# Calculated band gap and ionisation energy of films with (11-20) faces

We ran PBEsol calculations in VASP for 16 films with (11-20) faces and report their band gap and ionisation energy in the following table.

```
crystal            crystal structure                    film  band gap (eV)  ionisation energy (eV)
Al2O3(11-20)                     R3m                   9.1 Å            3.3                    6.74
AlInO3(11-20)                    R3c                   5.2 Å            1.6                    6.46
Zn2Cd2SeS3(11-20)                R3m                   4.0 Å            2.3                    5.95
MgZnO2(11-20)                    R3m                   9.7 Å            1.9                    5.56
AlBAs2(11-20)                    R3m                   3.7 Å            1.5                    5.53
AlIn3N4(11-20)                  P3m1                   8.6 Å            0.6                    5.38
ScAlIn2As4(11-20)               P3m1                   8.4 Å            1.2                    5.21
CaPbS2(11-20)                   R-3m                   4.1 Å            2.6                    5.02
B2SbAs(11-20)                    R3m                   7.1 Å            0.3                    4.99
GeS(11-20)                       R3m                   7.5 Å            0.9                    4.88
AlGaPN(11-20)                    R3m                   6.9 Å            0.6                    4.82
Sn2PbSe3(11-20)                P-3m1                   4.2 Å            1.2                    4.71
CdSiTeC(11-20)                  P3m1                   7.7 Å            0.4                    4.69
SiGe(11-20)                     P3m1         7.9 Å, H-capped            1.1                    4.56
CaAlCuSb2(11-20)                P3m1                   8.8 Å            0.5                    3.90
ScAlN2(11-20)                      –  8 Å, Al at the surface            0.6                    3.70
```

As a rule, the band gap tends to be larger where the ionisation energy is higher. An example that does not fit is B2SbAs(11-20), whose ionisation energy (4.99 eV) is higher than that of SiGe(11-20) (4.56 eV), although its band gap (0.3 eV) is smaller than that of SiGe(11-20) (1.1 eV).

Comparing AlIn3N4(11-20) with Sn2PbSe3(11-20) gives another case of this kind. The ionisation energy is higher for AlIn3N4(11-20), 5.38 eV against 4.71 eV for Sn2PbSe3(11-20), but the band gap of AlIn3N4(11-20), at 0.6 eV, is smaller than the 1.2 eV found for Sn2PbSe3(11-20). The highest ionisation energy belongs to Al2O3(11-20), at 6.74 eV. The lowest belongs to ScAlN2(11-20), at 3.70 eV. The mean ionisation energy is 6.25 eV among the 3 crystals that contain oxygen and 4.87 eV among all others. The ionisation energy barely separates CaPbS2(11-20) and B2SbAs(11-20), at 5.02 eV and 4.99 eV. The band gap does: 2.6 eV against 0.3 eV.